**Results for films with (100) faces: mean nearest-neighbour distance and surface energy**

Each of the 9 films with (100) faces in the table has been treated with MACE-MPA-0+D3(BJ) in MACE, and the mean nearest-neighbour distance and surface energy given there are the results of these calculations.

```
crystal         crystal structure   film  mean nearest-neighbour distance (Å)  surface energy (J/m²)
HgTe(100)             zinc blende  4.6 Å                                 2.79                   0.24
Na5Br2Cl3(100)               C2/m  9.1 Å                                 2.77                   0.39
BaBiBrO2(100)                I4mm  4.1 Å                                 2.45                   0.57
LiGaS2(100)                Pmn2_1  5.7 Å                                 2.22                   0.59
In5AsP4(100)                 Imm2  6.4 Å                                 2.54                   0.75
Al4GaP5(100)                I-4m2  7.8 Å                                 2.32                   1.06
SnO2(100)                P4_2/mnm  4.8 Å                                 2.04                   1.41
Al3PN2(100)                  Imm2  8.4 Å                                 1.94                   1.68
P3N5(100)                    Imm2  5.2 Å                                 1.56                   2.69
```

Crystals with a larger mean nearest-neighbour distance tend to have a lower surface energy. The tendency is not without exceptions. Thus In5AsP4(100) has a larger mean nearest-neighbour distance than BaBiBrO2(100) (2.54 Å against 2.45 Å), yet its surface energy is higher: 0.75 J/m² compared with 0.57 J/m². Averaged over the 4 crystals that contain phosphorus, the surface energy is 1.54 J/m², whereas the others average 0.64 J/m².